# A table of crystals of space group Pm that contain tin with lattice parameter b and lattice parameter a

This table lists 10 crystals of space group Pm that contain tin. For each one it gives the lattice parameter b and lattice parameter a. All values were calculated with GFN1-xTB in tblite 0.8.0.

| crystal | b (Å) | a (Å) |
|---|---|---|
| SiGeSn2 | 4.33 | 7.376 |
| Ge11Sn5 | 4.26 | 7.282 |
| Si4GeSn3 | 4.18 | 7.242 |
| Si2Ge11Sn3 | 4.17 | 7.175 |
| Si7GeSn4 | 4.18 | 7.172 |
| Si3Ge11Sn2 | 4.13 | 7.118 |
| Si3Ge12Sn | 4.10 | 7.091 |
| SiGe4Sn2Pb | 4.29 | 7.048 |
| Si5Sn | 4.03 | 7.010 |
| Si6GeSn | 4.04 | 6.959 |

The lattice parameter a runs from 6.959 Å for Si6GeSn up to 7.376 Å for SiGeSn2. Put the lattice parameter b next to the lattice parameter a. Mostly, when one goes up, so does the other. Here's an exception. The lattice parameter b of SiGe4Sn2Pb, 4.29 Å, is larger than the 4.17 Å of Si2Ge11Sn3. Even so, the lattice parameter a of SiGe4Sn2Pb is smaller: 7.048 Å, where Si2Ge11Sn3 has 7.175 Å.